# Crystals that contain germanium: calculated band gap, c/a ratio and density

For 7 crystals that contain germanium, the band gap, c/a ratio and density were determined by calculation. The method was r2SCAN and the code was the unnamed code.

\begin{tabular}{lrrr}
\hline
crystal & band gap (eV) & c/a & density (g/cm³) \\
\hline
ZnGeP2 (chalcopyrite) & 1.4 & 1.97 & 4.2 \\
GeO2 (P3\_121) & 4.2 & 1.14 & 4.3 \\
CsGeI3 (R3m) & 1.2 & 1.28 & 4.4 \\
CdGeAs2 (chalcopyrite) & 0.1 & 1.89 & 5.5 \\
GeTe (R3m) & 0.6 & 2.64 & 5.9 \\
FeGe2 (I4/mcm) & 0.0 & 0.83 & 7.7 \\
Hf3Ge2 (P4/mbm) & 0.0 & 0.52 & 12.1 \\
\hline
\end{tabular}

A higher density is, for the most part, accompanied by a smaller band gap. One exception is GeO2 relative to ZnGeP2. The density is 4.3 g/cm³ for GeO2 and 4.2 g/cm³ for ZnGeP2, but the band gap of GeO2, 4.2 eV, is larger than the 1.4 eV of ZnGeP2.